For 13 crystals with the fcc structure, the table gives the elastic constant C12, Young's modulus, lattice parameter a and elastic constant C11 as calculated with CHGNet 0.3.0 in the chgnet package.

| crystal | C12 (GPa) | Young's modulus (GPa) | a (Å) | C11 (GPa) |
|---|---|---|---|---|
| Y | 37.60 | 23.8 | 5.09 | 43 |
| Sc | 41.37 | 31.2 | 4.62 | 56 |
| Al | 46.57 | 26.6 | 4.04 | 61 |
| Ag | 66.98 | 47.0 | 4.16 | 88 |
| Ti | 81.30 | 17.7 | 4.12 | 88 |
| Hf | 110.21 | 30.0 | 4.47 | 115 |
| Au | 103.41 | 22.6 | 4.17 | 115 |
| Pd | 150.34 | 86.5 | 3.95 | 183 |
| Cu | 161.92 | 88.0 | 3.62 | 189 |
| Pt | 226.63 | 79.0 | 3.98 | 256 |
| Ni | 189.79 | 186.4 | 3.50 | 269 |
| Ru | 273.91 | 125.1 | 3.82 | 304 |
| Ir | 309.58 | 213.4 | 3.88 | 432 |

- A higher elastic constant C12 largely goes together with a higher elastic constant C11, though not for every pair of crystals.
- The tendency does not hold for Pt and Ni. With an elastic constant C12 of 226.63 GPa, Pt exceeds Ni (189.79 GPa) in this respect, but its elastic constant C11 of 256 GPa is lower than that of Ni, which is 269 GPa.
- The elastic constant C11 ranges from 43 GPa for Y to 432 GPa for Ir.